The following table holds static permittivity, mean nearest-neighbour distance and maximum zone-centre phonon frequency without LO shift of 7 crystals of space group C2/m, as computed with PBEsol in the unnamed plane-wave code.

| crystal | static relative permittivity | mean nearest-neighbour distance (Å) | max. phonon at Γ, no LO shift (cm⁻¹) |
|---|---|---|---|
| MgC2 | 12.7 | 1.5742 | 1895.0 |
| SrC2 | 9.0 | 1.7497 | 1877.8 |
| ThCN | 19.8 | 1.9809 | 1840.2 |
| CaV2O6 | 11.2 | 1.7725 | 993.3 |
| Sr4GeSnO8 | 19.3 | 2.0811 | 770.1 |
| Sc3InN4 | 45.2 | 2.2173 | 611.8 |
| MgZnO2 | 16.8 | 2.1083 | 568.6 |

Sc3InN4 has the highest static permittivity in the table, at 45.2, and SrC2 the lowest, at 9.0. We see a general tendency for a higher static permittivity to go with a larger mean nearest-neighbour distance. Compare ThCN with MgZnO2: the static permittivity of ThCN is higher (19.8 against 16.8), and still its mean nearest-neighbour distance is smaller, at 1.9809 Å against 2.1083 Å.